We look at 8 point defects in crystals that contain arsenic in this table. The distance to the site's neighbours and change in volume per atom were calculated with revTPSS, using VASP 6.6.1.

```
crystal      crystal structure                      defect  mean distance to neighbours (Å)  change in volume (%)
GaInSbAs                  P3m1  Pb-doped, cell of 32 atoms                            2.852                   1.2
Ga5Sb2As2P                Imm2                      20% Pb                            2.978                   5.9
Al3Ga3AsP5                  P1  Pb-doped, cell of 36 atoms                            2.699                   2.5
GaAs               zinc blende                      25% Si                            2.402                  −1.1
Al3Ga2As3P2                 Cm                    16.7% Si                            2.367                  −1.0
TaAs                    I4_1md  Sn-doped, cell of 36 atoms                            2.714                   1.0
Al2Ga3Sb4As               Imm2                      25% Se                            2.531                  −3.4
Al5AsP4                    R3m                    6.67% Ge                            2.420                   0.1
```

The largest distance to the site's neighbours belongs to Ga5Sb2As2P with 20% Pb (2.978 Å). The smallest distance to the site's neighbours belongs to Al3Ga2As3P2 with 16.7% Si (2.367 Å). In most cases a larger distance to the site's neighbours goes with a larger change in volume per atom. Take Al2Ga3Sb4As with 25% Se and Al3Ga2As3P2 with 16.7% Si. The distance to the site's neighbours of Al2Ga3Sb4As with 25% Se is larger, 2.531 Å against 2.367 Å. But its change in volume per atom is smaller, −3.4 % against −1.0 %.